**Calculated elastic constant C12, elastic constant C11, lattice parameter a and longitudinal speed of sound of crystals with the rock-salt structure**

Below are 16 crystals with the rock-salt structure. Their elastic constant C12, elastic constant C11, lattice parameter a and longitudinal speed of sound were calculated using PET-OMAD-S as implemented in UPET.

```
crystal  C12 (GPa)  C11 (GPa)   a (Å)  longitudinal speed of sound (km/s)
TaN            196      729.1  4.3744                               6.107
GaN            187      367.2  4.2224                               7.827
NiH            184      353.0  3.6701                               6.884
LaN            136      243.7  5.2863                               5.932
ScN             85      404.2  4.4662                               9.634
LuS             53      244.5  5.3144                               4.161
LaSe            38      181.1  6.0201                               4.085
CdSe            37      123.9  5.6305                               3.868
CdTe            22      103.6  5.9939                               3.221
GeSe            21      170.5  5.5612                               4.409
SnSe            17      137.4  5.9464                               3.731
CaSe            16      111.3  5.8678                               4.819
PbSe            10      123.7  6.1044                               3.028
BaTe             9       72.9  6.9446                               3.114
NaI              6       33.8  6.4094                               2.672
GeTe             3      152.6  5.8987                               3.829
```

Of these crystals, ScN has the highest longitudinal speed of sound, at 9.634 km/s, whilst NaI has the lowest longitudinal speed of sound, at 2.672 km/s. Crystals with a larger lattice parameter a tend to have a lower longitudinal speed of sound.

Compare ScN and NiH: 4.4662 Å against 3.6701 Å for the lattice parameter a, but 9.634 km/s against 6.884 km/s for the longitudinal speed of sound, so the longitudinal speed of sound of ScN is higher despite its larger lattice parameter a. LaSe and SnSe are a further exception: LaSe has the larger lattice parameter a (6.0201 Å against 5.9464 Å), yet its longitudinal speed of sound is higher (4.085 km/s against 3.731 km/s). Of the crystals listed, 4 contain nitrogen. Their mean longitudinal speed of sound is 7.375 km/s, compared with 3.985 km/s for the rest.